## Density of states near the Fermi level and work function of films that contain tantalum, computed values

All density of states near the Fermi level and work function values for the 19 films that contain tantalum below were calculated in CP2K at the optB88-vdW level. Each structure entered these calculations after a prior relaxation with PBEsol.

| crystal | crystal structure | film | DOS within 0.2 eV of the Fermi level (states/eV per atom) | work function (eV) |
|---|---|---|---|---|
| HfTa2C3(010) | Immm | 6.7 Å | 0.22 | 3.58 |
| TiTaC(11-20) | P3m1 | 9.2 Å | 0.78 | 3.60 |
| TaNbC2(110) | P4/mmm | 8.9 Å | 0.42 | 3.85 |
| HfTaSi(010) | Pnma | 3.6 Å | 0.78 | 3.95 |
| Sc2TaNbGa4(110) | – | 8 Å, Ta at the surface | 0.76 | 3.97 |
| TiTa2C3(100) | C2/m | 19.8 Å | 0.33 | 4.01 |
| ZrTaN2(10-10) | P-3m1 | 5.2 Å | 0.71 | 4.19 |
| TaNbCN(11-20) | R3m | 9.4 Å | 0.45 | 4.22 |
| TaTe3Se(110) | – | 9 Å, Se at the surface | 0.44 | 4.29 |
| TaTe3S(110) | – | 9 Å, S at the surface | 0.47 | 4.37 |
| TiTaSi4(110) | F222 | 8.3 Å | 0.54 | 4.44 |
| Ta3Si2Ge4(001) | C2 | 13.4 Å | 0.63 | 4.50 |
| TaNb3AsP3(010) | Cm | 5.0 Å | 0.64 | 4.61 |
| ZrTa2C3(10-10) | P-3m1 | 5.5 Å | 0.54 | 4.88 |
| Ta2W3Mo(010) | Cmm2 | 9.1 Å | 0.73 | 4.97 |
| TaNbAsP(100) | Imm2 | 8.4 Å | 0.60 | 4.97 |
| Ta2NbC3(10-11) | P-62m | 10.0 Å | 0.38 | 4.98 |
| TaNb(010) | Cmmm | 13.9 Å | 1.35 | 5.01 |
| TaIrSi(010) | Pnma | 5.7 Å | 0.67 | 5.03 |

No consistent pattern links the density of states near the Fermi level to the work function among the crystals listed. The work function is largest for TaIrSi(010), at 5.03 eV, and smallest for HfTa2C3(010), at 3.58 eV.